## Crystals of space group P3m1 that contain phosphorus: minimum optical phonon frequency, maximum zone-centre phonon frequency without LO shift, minimum direct gap and mean nearest-neighbour distance

All values in the following table come from LDA calculations in SIESTA 5.4.2 and give the minimum optical phonon frequency, maximum zone-centre phonon frequency without LO shift, minimum direct gap and mean nearest-neighbour distance of 13 crystals of space group P3m1 that contain phosphorus.

| crystal | min. optical phonon at Γ (cm⁻¹) | max. phonon at Γ, no LO shift (cm⁻¹) | minimum direct gap (eV) | mean nearest-neighbour distance (Å) |
|---|---|---|---|---|
| Ca2PI | 66 | 267.0 | 2.1 | 2.866 |
| Mg2ZnAsP | 128 | 354.7 | 1.1 | 2.560 |
| GaInP2 | 61 | 361.6 | 0.6 | 2.400 |
| Ga3As2P | 56 | 363.6 | 0.9 | 2.392 |
| AlGaSbP | 62 | 388.9 | 0.3 | 2.432 |
| AlInAsP | 60 | 416.4 | 1.3 | 2.429 |
| MgZnPI | 36 | 421.4 | 0.9 | 2.414 |
| Al2GaInP4 | 53 | 450.0 | 1.1 | 2.376 |
| NaLi5P2 | 118 | 479.6 | 1.8 | 2.494 |
| AlSiPS | 91 | 536.8 | 1.8 | 2.287 |
| AlBSbP | 87 | 677.4 | 1.3 | 2.151 |
| GaBSbP | 77 | 686.1 | 1.0 | 2.143 |
| GaBPN | 156 | 928.0 | 0.6 | 1.767 |

On the whole, the maximum zone-centre phonon frequency without LO shift runs against the mean nearest-neighbour distance: where the mean nearest-neighbour distance is larger, the maximum zone-centre phonon frequency without LO shift tends to be lower. The tendency does not hold for NaLi5P2 and Ga3As2P. Although the mean nearest-neighbour distance of NaLi5P2 is larger (2.494 Å against 2.392 Å), its maximum zone-centre phonon frequency without LO shift is higher than that of Ga3As2P (479.6 cm⁻¹ against 363.6 cm⁻¹). Ca2PI shows the largest mean nearest-neighbour distance in this set, 2.866 Å, and GaBPN the smallest, 1.767 Å.